Computed density and volume per atom for elemental crystals

The table lists the density and volume per atom of 13 elemental crystals, calculated with r2SCAN+rVV10 in VASP.

\begin{tabular}{lrr}
\hline
crystal & density (g/cm³) & volume per atom (Å³) \\
\hline
Au (fcc) & 18.8 & 17.4 \\
Rb (bcc) & 1.5 & 94.3 \\
As (P6/mmm) & 5.0 & 24.7 \\
C (diamond) & 3.5 & 5.6 \\
Bi (R-3m) & 9.7 & 35.7 \\
Pt (bcc) & 21.0 & 15.4 \\
Ni (fcc) & 9.3 & 10.4 \\
N (Pa-3) & 1.2 & 19.9 \\
Sn (I4/mmm) & 7.3 & 27.0 \\
Ni (bcc) & 9.3 & 10.5 \\
Bi (C2/m) & 10.5 & 33.1 \\
N (P4\_2/mnm) & 1.2 & 19.3 \\
Mg (bcc) & 1.8 & 22.3 \\
\hline
\end{tabular}

The volume per atom and the density showed no evident connection across these crystals. For each crystal, the mean atomic mass in u was divided by the volume per atom in Å³, and the quotient was multiplied by 1.6605 to express density in g/cm³. Rb had the largest volume per atom, at 94.3 Å³, and C the smallest, at 5.6 Å³.